# Shear modulus, formation energy, Debye temperature and longitudinal speed of sound, crystals that contain vanadium

10 crystals that contain vanadium with their shear modulus, formation energy, Debye temperature and longitudinal speed of sound, calculated with PBE in the unnamed plane-wave code.

```
crystal             shear modulus (GPa)  formation energy (eV/atom)  elastic Debye temperature (K)  longitudinal speed of sound (km/s)
VN (WC type)                      260.0                      -1.162                         1031.9                                10.4
VSi2 (P6_422)                     148.4                      -0.486                          792.5                                 9.0
VO2 (fluorite)                    106.8                      -2.012                          732.1                                 8.8
V2Mn2O7 (C2/m)                     34.6                      -2.089                          429.7                                 6.1
Ba3V2O7 (I4/mmm)                   59.8                      -2.670                          427.5                                 5.6
ZrVSi2 (Pmmm)                      51.8                      -0.339                          418.4                                 6.2
V2W (cubic Laves)                  95.8                      -0.047                          404.0                                 5.7
NbVW2 (Cm)                         73.4                      -0.039                          312.5                                 5.0
NbVW2 (C2/m)                       72.2                      -0.041                          310.0                                 5.0
TaV2 (cubic Laves)                 38.0                      -0.110                          261.4                                 4.9
```

On the whole, the higher the longitudinal speed of sound, the higher the Debye temperature. For ZrVSi2 the longitudinal speed of sound is higher than for V2Mn2O7 (6.2 km/s, 6.1 km/s), but the Debye temperature is lower (418.4 K, 429.7 K). For the 3 crystals that contain tungsten, the mean Debye temperature is 342.2 K, compared with 584.8 K for the rest.